Volume per atom, density and net spin moment per atom of crystals of three elements

This page collects calculated volume per atom, density and net spin moment per atom for 15 crystals of three elements. The calculations used PBE in VASP. The column for mean atomic mass comes from the formula alone.

```
crystal    structure  volume per atom (Å³)  mean atomic mass (u)  density (g/cm³)  net moment per atom (μB)
MgFeF4          Cmmm                 11.94                    26             3.62                      0.67
CaMn2O4         Fddd                 12.15                    31             4.18                      0.00
TiWO4           Imm2                 18.31                    49             4.47                      0.26
Nb2MnSi6        C222                 13.79                    45             5.47                      0.10
Li2GdIn      Heusler                 20.70                    71             5.73                      1.77
CrCo2Si      Heusler                 11.16                    49             7.36                      1.00
Ta2VO6       P-42_1m                 11.72                    57             8.01                      0.32
CeLuSn6       P4/mmm                 26.12                   128             8.17                      0.10
Zr2Co3Ni        R-3m                 13.77                    70             8.40                      0.19
TaVGe2          R-3m                 17.14                    94             9.13                      0.24
Co3Ag5Ru2      P-6m2                 14.86                    92            10.26                      0.43
Fe9CoPt2      P4/mmm                 12.58                    79            10.47                      2.25
Co6WMo         P-6m2                 11.52                    79            11.41                      0.23
Co9RhIr2       P-62m                 12.04                    85            11.70                      1.36
Ag4PtIr3       P-6m2                 16.06                   150            15.55                      0.13
```

Where the mean atomic mass is higher, the density is usually higher too. CeLuSn6 breaks the pattern when set beside Co6WMo. Its mean atomic mass is higher (128 u against 79 u). Its density, however, is lower (8.17 g/cm³ against 11.41 g/cm³). Why is CeLuSn6 less dense than Co6WMo when its atoms are heavier? Its atoms take up more room. The volume per atom is 26.12 Å³ for CeLuSn6 and 11.52 Å³ for Co6WMo. Since density is mass over volume per atom, that is the full explanation.